Crystals that contain tin, bulk modulus, shear modulus, volume per atom and Poisson's ratio

Values for bulk modulus, shear modulus, volume per atom and Poisson's ratio of 8 crystals that contain tin come from LDA calculations run in SIESTA 5.4.2.

| crystal | bulk modulus (GPa) | shear modulus (GPa) | volume per atom (Å³) | Poisson's ratio |
|---|---|---|---|---|
| CaSn3Te4 (Pm-3m) | 51.1 | 28.1 | 30.9 | 0.27 |
| SnBi (rock salt) | 57.5 | 24.0 | 30.2 | 0.32 |
| SnSiO4 (F-43m) | 107.8 | 17.7 | 22.4 | 0.42 |
| Si7Sn (I-42m) | 84.7 | 54.9 | 21.4 | 0.23 |
| PtSnS4 (C2/m) | 48.5 | 30.3 | 19.7 | 0.24 |
| PtSnS4 (P-3m1) | 59.1 | 34.1 | 19.1 | 0.26 |
| LiMgPtSn (F-43m) | 104.0 | 48.1 | 16.2 | 0.30 |
| TiSnPb2O6 (Fm-3m) | 192.3 | 66.6 | 12.6 | 0.34 |

Crystals with a larger volume per atom mostly have a lower shear modulus. Compare CaSn3Te4 and SnSiO4: the volume per atom of CaSn3Te4 is larger (30.9 Å³ against 22.4 Å³), while its shear modulus is higher (28.1 GPa against 17.7 GPa). At 30.9 Å³, the volume per atom of CaSn3Te4 is the largest here. The volume per atom of TiSnPb2O6, 12.6 Å³, is the smallest.

Volumes calculated with LDA are usually a little below measured ones, so densities end up a little high.